Substitution energy and density of states near the Fermi level for a set of point defects in crystals that contain aluminium

In the table below, 15 point defects in crystals that contain aluminium are listed together with their substitution energy and density of states near the Fermi level, which were calculated with r2SCAN using GPAW.

| crystal | crystal structure | defect | substitution energy (eV) | DOS within 0.4 eV of the Fermi level (states/eV per atom) |
|---|---|---|---|---|
| AlRu | CsCl type | Li-doped, cell of 32 atoms | 2.7 | 0.80 |
| Cr2AlC | P6_3/mmc | In-doped, cell of 32 atoms | 1.1 | 0.80 |
| NbAlWC | P6_3mc | Pb-doped, cell of 32 atoms | 2.0 | 0.47 |
| CaAl2 | cubic Laves | Ga-doped, cell of 24 atoms | -0.2 | 0.47 |
| TaAl3 | Cmmm | Nb-doped, cell of 36 atoms | -0.3 | 0.45 |
| SrAlSi | P-6m2 | Sb-doped, cell of 24 atoms | 0.0 | 0.39 |
| Al4NiCu | P3m1 | Hg-doped, cell of 24 atoms | 1.3 | 0.35 |
| Al5Ag | C2/m | Cd-doped, cell of 36 atoms | 0.6 | 0.35 |
| Al2Cu | I4/mcm | Pd-doped, cell of 24 atoms | -1.1 | 0.34 |
| TiTaAl6 | Cmmm | Mo-doped, cell of 32 atoms | 0.0 | 0.28 |
| LaAl6 | P4/nbm | Ba-doped, cell of 28 atoms | 1.5 | 0.27 |
| MnAl12 | Im-3 | Re-doped, cell of 52 atoms | -0.9 | 0.27 |
| Al3NiPt | P3m1 | Ir-doped, cell of 30 atoms | 0.3 | 0.23 |
| NaAlSi | P4/nmm | Zn-doped, cell of 24 atoms | 1.0 | 0.22 |
| NbAl3 | I4/mmm | Sn-doped, cell of 36 atoms | 1.2 | 0.15 |

Within this table, the density of states near the Fermi level gives no clear indication of the substitution energy.

Only neutral defects were considered, and the pure elements were taken as the source and sink of the exchanged atoms.